Calculated volume per atom and density of 7 crystals of the NiAs type. Method PBE+D3(BJ), program VASP.

```
crystal,volume per atom (Å³),density (g/cm³)
KI,43.22,3.19
AuSn,22.88,11.46
PtSn,20.20,12.90
NiSb,16.96,8.83
SrO,16.91,5.09
HfN,11.44,13.97
TaN,10.69,15.14
```

Crystals with a larger volume per atom mostly have a lower density. An exception is AuSn: its volume per atom is larger than that of SrO (22.88 Å³ against 16.91 Å³), yet its density is higher (11.46 g/cm³ against 5.09 g/cm³). AuSn takes up more volume per atom than SrO yet is denser. The reason is the mean atomic mass, 157.84 u against 51.81 u. TaN has the highest density (15.14 g/cm³), and KI has the lowest density (3.19 g/cm³).